The table lists the band gap and lattice parameter a of 8 crystals of space group F-43m that contain iridium, calculated with TM in VASP.

```
crystal   band gap (eV)  a (Å)
Fe2IrSn             0.0   6.11
BaTiGaIr            0.0   6.72
TiZnGaIr            0.4   6.11
SrTiGaIr            0.5   6.58
MgZrTlIr            0.7   6.61
MgZrInIr            0.8   6.57
MgZrAlIr            1.0   6.40
MgTiGaIr            1.1   6.19
```

Of the entries, 4 contain magnesium. Their mean band gap was 0.9 eV, compared with 0.2 eV for the others. The band gap showed no clear dependence on lattice parameter a across the table.